**Results for crystals that contain ruthenium: transverse speed of sound, longitudinal speed of sound and Poisson's ratio**

Listed below are the transverse speed of sound, longitudinal speed of sound and Poisson's ratio of 14 crystals that contain ruthenium, as calculated with PBE in VASP. The column with the mean atomic mass needs no calculation, since the formula alone determines it.

```
crystal                    mean atomic mass (u)  transverse speed of sound (km/s)  longitudinal speed of sound (km/s)  Poisson's ratio
PtRuSiGe (P2_1)                           99.22                               2.2                                4.78            0.369
RuWMo2 (Heusler)                         119.20                               2.6                                5.52            0.358
AlAgRhRu (F-43m)                          84.71                               2.5                                5.22            0.353
AlRu2Mo (Heusler)                         81.27                               3.0                                6.16            0.344
RuMoSi (half-Heusler)                     75.03                               3.1                                6.40            0.340
AlRu4Ge3 (Im-3m)                          81.14                               2.8                                5.70            0.336
NiCuIrRu (Pmm2)                          103.88                               2.9                                5.37            0.300
Al3Ru4Ge (Im-3m)                          69.73                               3.5                                6.44            0.284
TaCoRhRu (Pmmm)                          110.97                               3.2                                5.78            0.278
Al4CoRu3 (Im-3m)                          58.76                               3.8                                6.74            0.272
CoRu2Mo (P4/mmm)                          89.26                               3.8                                6.68            0.268
BaRuO3 (cubic perovskite)                 57.28                               3.4                                6.04            0.262
Al4Co3Ru (Im-3m)                          48.22                               4.3                                7.28            0.229
Ca2RuH6 (Fm-3m)                           20.81                               3.5                                5.82            0.210
```

The highest Poisson's ratio in the table belongs to PtRuSiGe, with 0.369, and the lowest to Ca2RuH6, with 0.210. On the whole, a higher Poisson's ratio tends to come with a lower transverse speed of sound. This does not hold for AlRu2Mo and AlRu4Ge3. The Poisson's ratio of AlRu2Mo is higher (0.344 against 0.336), but its transverse speed of sound of 3.0 km/s is higher than the 2.8 km/s of AlRu4Ge3.